This table gives 8 films that contain nickel with their surface energy, mean nearest-neighbour distance and work function, calculated in SIESTA 5.4.2 with optB88-vdW.

| crystal | crystal structure | film | surface energy (J/m²) | mean nearest-neighbour distance (Å) | work function (eV) |
|---|---|---|---|---|---|
| Ni3Sn4(110) | C2/m | 11.4 Å | 1.2 | 2.5790 | 4.4 |
| TiVNiGe(100) | Pmn2_1 | 4.2 Å | 1.8 | 2.3917 | 4.5 |
| Ni2SiGe(010) | Pmn2_1 | 10.7 Å | 1.8 | 2.3482 | 4.7 |
| NiSi(001) | Pnma | 11.2 Å | 2.1 | 2.2989 | 4.5 |
| CoNiCu(110) | Imm2 | 10.1 Å | 2.1 | 2.4451 | 5.1 |
| NiPtRu2(110) | Pmmm | 6.5 Å | 2.3 | 2.5474 | 5.2 |
| NiCu(11-20) | R-3m | 3.7 Å | 2.6 | 2.4134 | 4.3 |
| CoNi(10-10) | R-3m | 3.5 Å | 2.9 | 2.3764 | 4.5 |

Ni3Sn4(110) has the largest mean nearest-neighbour distance at 2.5790 Å. NiSi(001) has the smallest mean nearest-neighbour distance at 2.2989 Å. Between surface energy and mean nearest-neighbour distance the table shows no evident link.